# Results for films with (0001) faces: ionisation energy, electron affinity and minimum direct gap

This table contains 9 films with (0001) faces together with their ionisation energy, electron affinity and minimum direct gap. None of the values were taken from elsewhere, since I calculated all of them with HSE06 in VASP. The crystal structures used here had already been relaxed with PBE.

```
crystal,crystal structure,film,ionisation energy (eV),electron affinity (eV),minimum direct gap (eV)
SiO2(0001),P3_221,7.3 Å,9.7,4.5,5.183
GeO2(0001),P3_221,7.7 Å,9.6,5.3,4.267
Cu3AgO2(0001),R-3m,6.1 Å,6.3,4.1,2.268
AlP(0001),R-3m,6.6 Å,6.1,3.1,3.210
Rh2O3(0001),R-3c,7.0 Å,6.0,4.2,1.857
Y2O3(0001),R-3c,7.6 Å,4.9,1.2,4.004
ScAl2N3(0001),P-3m1,12.7 Å,4.8,1.3,3.739
Ge3H(0001),–,"10 Å, H-capped, H at the surface",4.7,4.0,0.755
K3P(0001),P6_3/mmc,20.3 Å,2.4,1.7,0.825
```

As far as I can see, the electron affinity tends to be larger where the ionisation energy is higher, with some exceptions. For Y2O3(0001) and Ge3H(0001), the relation is reversed. The ionisation energy of Y2O3(0001) is higher (4.9 eV against 4.7 eV), but its electron affinity is smaller (1.2 eV against 4.0 eV).